The following table gives calculated density of states near the Fermi level, outward shift of the neighbours and defect formation energy for 7 point defects in crystals that contain zinc. The calculations used PBEsol and were carried out in Quantum ESPRESSO.

```
crystal   crystal structure                               defect  DOS within 0.4 eV of the Fermi level (states/eV per atom)  mean outward shift of neighbours (Å)  defect formation energy (eV)
HfZn2           cubic Laves         Zn vacancy, cell of 23 atoms                                                      0.944                                -0.074                           1.8
ZrZnNi4               F-43m  Zr-on-Zn antisite, cell of 24 atoms                                                      0.711                                 0.022                           0.0
MnZn              CsCl type         Zn vacancy, cell of 31 atoms                                                      0.622                                -0.093                           1.8
Zn11Co2               I-43m         Co vacancy, cell of 25 atoms                                                      0.336                                -0.009                           0.4
ZrZn2           cubic Laves  Zn-on-Zr antisite, cell of 24 atoms                                                      0.750                                 0.002                          -0.3
LaZn3Si2             P6/mmm         La vacancy, cell of 35 atoms                                                      0.399                                 0.011                           3.5
Ti3Zn3N               Fd-3m         Ti vacancy, cell of 27 atoms                                                      0.670                                 0.068                           3.5
```

The largest outward shift of the neighbours in the table belongs to the Ti vacancy in Ti3Zn3N, and the smallest outward shift of the neighbours belongs to the Zn vacancy in MnZn. Knowing the defect formation energy of a crystal in this set does not tell you much about its outward shift of the neighbours.